**The minimum direct gap, ionisation energy and electron affinity of films that contain nitrogen**

The values in the table below are the minimum direct gap, ionisation energy and electron affinity of 7 films that contain nitrogen, calculated with HSE06@PBE using GPAW. The geometries come from an earlier relaxation with PBE, not from these calculations.

| crystal | crystal structure | film | minimum direct gap (eV) | ionisation energy (eV) | electron affinity (eV) |
|---|---|---|---|---|---|
| Ga2PN(11-20) | – | 8 Å, N at the surface | 1.808 | 5.77 | 3.959 |
| Al2Ga2PN3(110) | Fmm2 | 4.8 Å | 1.916 | 5.28 | 3.468 |
| Ga4AsP2N(100) | – | 8 Å, N at the surface | 2.118 | 5.84 | 3.778 |
| AlN(10-10) | wurtzite | 10.9 Å | 3.949 | 6.55 | 2.689 |
| NaNO2(010) | Imm2 | 11.0 Å | 4.004 | 7.57 | 3.597 |
| SiGeN2O(100) | P2_1 | 4.8 Å | 4.080 | 7.83 | 3.876 |
| LiPN2(110) | I-42d | 6.4 Å | 4.700 | 6.90 | 2.431 |

The ionisation energy and the minimum direct gap broadly go together here, so that a higher ionisation energy usually comes with a larger minimum direct gap. An example that does not follow the pattern is Ga2PN(11-20), whose ionisation energy of 5.77 eV exceeds the 5.28 eV of Al2Ga2PN3(110), while the minimum direct gap of Ga2PN(11-20) (1.808 eV) is smaller than that of Al2Ga2PN3(110) (1.916 eV). SiGeN2O(100) comes out with the highest ionisation energy in the table (7.83 eV), and Al2Ga2PN3(110) with the lowest ionisation energy (5.28 eV). Among the crystals that contain gallium, of which there are 3, the mean ionisation energy comes to 5.63 eV. The other crystals have a mean of 7.21 eV.